## Substitution energy and change in volume per atom of point defects in crystals that contain oxygen

The table lists the substitution energy and change in volume per atom of 10 point defects in crystals that contain oxygen, all calculated with SevenNet-0 in SevenNet.

| crystal | crystal structure | defect | substitution energy (eV) | change in volume (%) |
|---|---|---|---|---|
| MgCd4O5 | C2/m | In-doped, cell of 30 atoms | −0.641 | 0.160 |
| Mg2ZnO3 | I4/mmm | H-doped, cell of 30 atoms | 4.285 | 0.224 |
| Cu2O | P4_2/nnm | F-doped, +0.8% biaxial strain in the (001) plane, cell of 24 atoms | 0.290 | 0.775 |
| ZnO | wurtzite | N-doped, cell of 36 atoms | 4.216 | 0.310 |
| Mg3ZnO4 | Pmm2 | Cl-doped, cell of 32 atoms | 3.781 | 5.114 |
| SiO2 | P3_221 | F-doped, cell of 27 atoms | 2.447 | 5.836 |
| ZnCdO2 | P3m1 | La-doped, cell of 36 atoms | −4.671 | 2.300 |
| ThO2 | fluorite | F-doped, cell of 24 atoms | 0.891 | 0.633 |
| KNbO3 | P4mm | N-doped, cell of 40 atoms | 4.457 | 0.921 |
| SnSO | P2_13 | N-doped, cell of 48 atoms | 3.409 | −0.200 |

The substitution energy ranges from −4.671 eV for La-doped ZnCdO2 up to 4.457 eV for N-doped KNbO3. Knowing the change in volume per atom of one of these crystals tells us little about its substitution energy.